# A comparison of distance to the site's neighbours, change in volume per atom and maximum gap near the Fermi level for point defects in crystals that contain magnesium

Using PBE in VASP 6.6.1, the distance to the site's neighbours, change in volume per atom and maximum gap near the Fermi level were calculated for 16 point defects in crystals that contain magnesium, and these values make up the table below.

| crystal | crystal structure | defect | mean distance to neighbours (Å) | change in volume (%) | max. gap near the Fermi level (eV) |
|---|---|---|---|---|---|
| MgZn5O6 | Cm | Cu-doped, cell of 24 atoms | 2.01 | -0.148 | 0.367 |
| Rb2Mg2BiSb | P4mm | Ag-doped, cell of 24 atoms | 3.02 | -0.674 | 0.508 |
| MgCdTeS | P3m1 | Ga-doped, +1% biaxial strain in the (0001) plane, cell of 36 atoms | 2.58 | 0.077 | 0.702 |
| Mg2ZnO3 | P-6m2 | 8.33% Cu | 2.09 | 0.049 | 0.743 |
| Mg3Cd5Te8 | Amm2 | Au-doped, cell of 32 atoms | 2.76 | -0.956 | 0.861 |
| MgGeP2 | I-42d | Ga-doped, cell of 32 atoms | 2.43 | -0.513 | 0.999 |
| Mg2As2O7 | C2/m | 4.76% P | 2.24 | 4.320 | 1.005 |
| MgZn2CdS4 | R3m | Ga-doped, cell of 32 atoms | 2.48 | 1.406 | 1.247 |
| Mg3ZnO4 | P3m1 | In-doped, cell of 32 atoms | 2.14 | 2.782 | 1.770 |
| Mg2SnO4 | Imma | Ga-doped, cell of 28 atoms | 1.95 | 1.043 | 1.972 |
| Sr2MgB2O6 | C2/m | 16.7% Ge | 1.78 | 4.410 | 1.989 |
| Mg2AlGa3O8 | Cm | 6.25% F | 2.17 | 3.007 | 2.048 |
| Mg2SeS | P-4m2 | Te-doped, cell of 32 atoms | 2.74 | 1.583 | 2.420 |
| MgSiN2 | Pna2_1 | 6.25% O | 1.83 | 1.533 | 3.472 |
| MgAs2H4O8 | P-1 | Si-doped, cell of 30 atoms | 1.64 | 2.448 | 3.483 |
| MgO | rock salt | Cl-doped, cell of 54 atoms | 2.37 | 4.560 | 4.152 |

The change in volume per atom and the maximum gap near the Fermi level appear to be linked, since a larger change in volume per atom generally comes with a larger maximum gap near the Fermi level in this set. Mg2As2O7 with 4.76% P does not follow this trend, however: its change in volume per atom is larger than that of MgSiN2 with 6.25% O (4.320 % against 1.533 %), yet its maximum gap near the Fermi level, 1.005 eV, is smaller than the 3.472 eV of MgSiN2 with 6.25% O. The maximum gap near the Fermi level ranges from 0.367 eV for Cu-doped MgZn5O6, which has the smallest maximum gap near the Fermi level, up to 4.152 eV for Cl-doped MgO, which has the largest maximum gap near the Fermi level.